For 16 crystals of space group F-43m the volume per atom and elastic constant C44 were computed with SevenNet-l3i5, using SevenNet, and the results are listed below. The mean atomic mass in the table is not a calculated result. It follows directly from the formula.

```
crystal     volume per atom (Å³)  C44 (GPa)  mean atomic mass (u)
Sc4ZnCdO8                   12.8         71                 34.69
SnSiO4                      22.8         33                 35.13
CdFe5O8                     11.9         63                 37.12
Zn4SiSnO8                   11.1         60                 38.31
ZnGa4CdO8                   11.4         83                 41.76
MnCoNiSi                    11.3        101                 50.16
BaNaZrTaO6                  14.1         61                 52.85
FeCoNi2                     11.0        146                 58.04
CoNi2Mo                     12.0         89                 68.07
LiHf4CuS8                   20.2         24                 74.35
AlW4S8                      17.9         31                 78.37
TiAlWMo                     15.7         65                 88.66
MoTeBr                      26.1         15                101.15
GaW4Se8                     20.9         33                110.53
TaWMo2                      16.5         45                139.17
GdCdHgPt                    22.2         13                166.33
```

If you compare volumes per atom and elastic constants C44, the crystals with the larger volumes per atom mostly have the lower elastic constants C44. Sc4ZnCdO8 goes against this. Its volume per atom is larger than that of Zn4SiSnO8 (12.8 Å³ against 11.1 Å³), yet its elastic constant C44 is higher (71 GPa against 60 GPa). LiHf4CuS8 and SnSiO4 break the pattern as well. Although SnSiO4 has the larger volume per atom (22.8 Å³, compared with 20.2 Å³ for LiHf4CuS8), its elastic constant C44 of 33 GPa is higher than the 24 GPa of LiHf4CuS8. The volume per atom is almost identical for Zn4SiSnO8 (11.1 Å³) and FeCoNi2 (11.0 Å³), while the elastic constant C44 is quite different: 60 GPa against 146 GPa. Splitting the table helps here: the 3 crystals that contain cobalt average 112 GPa in elastic constant C44, the others 46 GPa.